### Maximum atomic spin moments of crystals of two elements

This table holds calculated maximum atomic spin moments for 14 crystals of two elements. The method is AM05, and the program is VASP. The crystal structures were relaxed beforehand with PBEsol, a different method from the one used here. The mean atomic mass is read off the formula. It is not an output of the calculations.

| crystal | max. spin moment of an atom (μB) | mean atomic mass (u) |
|---|---|---|
| Mn3Ga (Cu3Au type) | 1.4 | 59 |
| Fe4Ni3 (I4mm) | 2.5 | 57 |
| MnB2 (P6/mmm) | 2.2 | 26 |
| VO2 (rutile) | 1.0 | 28 |
| Fe3O4 (Fd-3m) | 3.4 | 33 |
| TiCo (CsCl type) | 0.4 | 53 |
| Mn2Se3 (R-3c) | 2.6 | 69 |
| VSe (Cmcm) | 2.0 | 65 |
| FeCo3 (Cu3Au type) | 2.5 | 58 |
| VTe (Cmcm) | 1.9 | 89 |
| Fe2Pb (P6_3/mmc) | 2.6 | 106 |
| V3Al (Pm-3n) | 0.2 | 45 |
| Ni7Ru (Fm-3m) | 0.8 | 64 |
| HfV (WC type) | 0.9 | 115 |

The maximum atomic spin moment ranges from 0.2 μB for V3Al up to 3.4 μB for Fe3O4. Sorting by mean atomic mass does not bring the maximum atomic spin moment into any clear order.